### A comparison of lattice parameter a and bulk modulus across crystals with the zinc-blende structure

The following table gives calculated values of lattice parameter a and bulk modulus for 10 crystals with the zinc-blende structure. All values were obtained with CHGNet 0.3.0 in the chgnet package.

| crystal | a (Å) | bulk modulus (GPa) |
|---|---|---|
| SiC | 4.38 | 219.2 |
| BAs | 4.85 | 104.3 |
| CuCl | 5.40 | 62.2 |
| HgS | 6.00 | 59.3 |
| MgTe | 6.51 | 57.3 |
| InP | 5.96 | 44.4 |
| CdS | 5.94 | 41.4 |
| InAs | 6.19 | 34.9 |
| TlAs | 6.32 | 31.2 |
| CdTe | 6.63 | 27.2 |

The bulk modulus ranges from 27.2 GPa for CdTe to 219.2 GPa for SiC. Crystals with a higher bulk modulus tend, on the whole, to have a smaller lattice parameter a. HgS departs from this tendency. Its bulk modulus is higher than that of CdS (59.3 GPa against 41.4 GPa), yet its lattice parameter a is larger (6.00 Å against 5.94 Å).